Calculated Poisson's ratio, density, Debye temperature and Young's modulus of crystals of space group Pmm2 that contain sulfur

This table holds calculated Poisson's ratio, density, Debye temperature and Young's modulus for 10 crystals of space group Pmm2 that contain sulfur. I ran the calculations in LAMMPS 22 Jul 2025 at the Stillinger-Weber level.

```
crystal     Poisson's ratio  density (g/cm³)  elastic Debye temperature (K)  Young's modulus (GPa)
ZnCdSeS                0.28              5.0                         309.84                     93
Zn4Te2SeS              0.32              5.2                         285.04                     86
Cd4TeS3                0.25              5.2                         280.98                     84
Zn4TeSeS2              0.35              4.8                         293.32                     81
Zn3HgSe2S2             0.32              5.7                         270.94                     80
Cd4TeSeS2              0.26              5.4                         262.68                     78
Cd4Te2SeS              0.28              5.7                         225.65                     65
Zn3HgTe3S              0.34              6.2                         205.70                     57
CdHgTeS                0.31              6.8                         191.85                     56
Hg4TeSeS2              0.35              8.0                         169.97                     51
```

- Of the crystals listed, ZnCdSeS has the highest Young's modulus (93 GPa) and Hg4TeSeS2 the lowest Young's modulus (51 GPa).
- Where the Debye temperature is higher, the Young's modulus tends to be higher too.
- The tendency does not hold for Zn4TeSeS2 and Zn4Te2SeS. The Debye temperature of Zn4TeSeS2 is higher (293.32 K against 285.04 K), but its Young's modulus (81 GPa) is lower than that of Zn4Te2SeS (86 GPa).